# Table of volume per atom, maximum atomic spin moment, degree of spin polarisation near the Fermi level and Fermi velocity for crystals that contain neodymium

Below are volume per atom, maximum atomic spin moment, degree of spin polarisation near the Fermi level and Fermi velocity of 11 crystals that contain neodymium. All values were calculated in VASP with PBE.

```json
[
  {"crystal": "NdGa (Cmcm)", "volume per atom (Å³)": 26.913, "max. spin moment of an atom (μB)": 3.2, "degree of spin polarisation (%)": 52.81, "mean Fermi velocity (×10⁵ m/s)": 1.163},
  {"crystal": "NdS (rock salt)", "volume per atom (Å³)": 24.169, "max. spin moment of an atom (μB)": 3.2, "degree of spin polarisation (%)": 85.20, "mean Fermi velocity (×10⁵ m/s)": 1.287},
  {"crystal": "NdSe (rock salt)", "volume per atom (Å³)": 27.447, "max. spin moment of an atom (μB)": 3.2, "degree of spin polarisation (%)": 87.46, "mean Fermi velocity (×10⁵ m/s)": 1.116},
  {"crystal": "LiNdHg2 (Heusler)", "volume per atom (Å³)": 24.886, "max. spin moment of an atom (μB)": 3.2, "degree of spin polarisation (%)": 56.78, "mean Fermi velocity (×10⁵ m/s)": 1.886},
  {"crystal": "NdO (P6_3/mmc)", "volume per atom (Å³)": 18.889, "max. spin moment of an atom (μB)": 3.3, "degree of spin polarisation (%)": 91.76, "mean Fermi velocity (×10⁵ m/s)": 0.792},
  {"crystal": "NdO (zinc blende)", "volume per atom (Å³)": 20.128, "max. spin moment of an atom (μB)": 3.3, "degree of spin polarisation (%)": 99.29, "mean Fermi velocity (×10⁵ m/s)": 0.247},
  {"crystal": "NdTe (rock salt)", "volume per atom (Å³)": 33.455, "max. spin moment of an atom (μB)": 3.3, "degree of spin polarisation (%)": 89.17, "mean Fermi velocity (×10⁵ m/s)": 0.971},
  {"crystal": "LaNd (R-3m)", "volume per atom (Å³)": 35.503, "max. spin moment of an atom (μB)": 3.3, "degree of spin polarisation (%)": 50.08, "mean Fermi velocity (×10⁵ m/s)": 2.003},
  {"crystal": "Nd3Tl (Cu3Au type)", "volume per atom (Å³)": 31.044, "max. spin moment of an atom (μB)": 3.3, "degree of spin polarisation (%)": 72.60, "mean Fermi velocity (×10⁵ m/s)": 0.982},
  {"crystal": "Ca2NdIn (Heusler)", "volume per atom (Å³)": 32.584, "max. spin moment of an atom (μB)": 3.5, "degree of spin polarisation (%)": 82.97, "mean Fermi velocity (×10⁵ m/s)": 1.200},
  {"crystal": "Ba2NdIn (Heusler)", "volume per atom (Å³)": 41.407, "max. spin moment of an atom (μB)": 3.5, "degree of spin polarisation (%)": 82.66, "mean Fermi velocity (×10⁵ m/s)": 0.686}
]
```

The highest Fermi velocity belongs to LaNd, at 2.003 ×10⁵ m/s. The lowest Fermi velocity belongs to NdO (zinc blende), at 0.247 ×10⁵ m/s. As the Fermi velocity rises, the degree of spin polarisation near the Fermi level mostly falls. Compared with Nd3Tl, NdS has the higher Fermi velocity (1.287 ×10⁵ m/s against 0.982 ×10⁵ m/s), yet its degree of spin polarisation near the Fermi level of 85.20 % is higher than the 72.60 % of Nd3Tl. The series NdS 1.287 ×10⁵ m/s, NdSe 1.116 ×10⁵ m/s, NdTe 0.971 ×10⁵ m/s changes one element down a group, and the Fermi velocity drops with each step.

PBE usually gives volumes slightly larger than measured, and so densities slightly too low.